## The Fermi velocity and volume per atom of crystals that contain arsenic as calculated

The table below lists the Fermi velocity and volume per atom of 6 crystals that contain arsenic, as I calculated them with PBE in VASP.

```
crystal           mean Fermi velocity (×10⁵ m/s)  volume per atom (Å³)
Mn2SbAs (P-6m2)                              3.8                18.026
Pd2BiAs (P-6m2)                              8.1                20.638
WAs (wurtzite)                               3.4                17.415
MgSiAs2 (R-3m)                               6.3                19.257
CoAs (NiAs type)                             4.5                13.777
Nb2AsP (P-6m2)                               3.0                16.782
```

In most pairs of crystals, the one with the larger volume per atom also has the higher Fermi velocity. The tendency does not hold for WAs and CoAs. The volume per atom of WAs is larger (17.415 Å³ against 13.777 Å³), but its Fermi velocity (3.4 ×10⁵ m/s) is lower than that of CoAs (4.5 ×10⁵ m/s). The volume per atom ranges from 13.777 Å³ for CoAs to 20.638 Å³ for Pd2BiAs.

With PBE, I expect the volumes to be slightly too large and the densities accordingly slightly too low.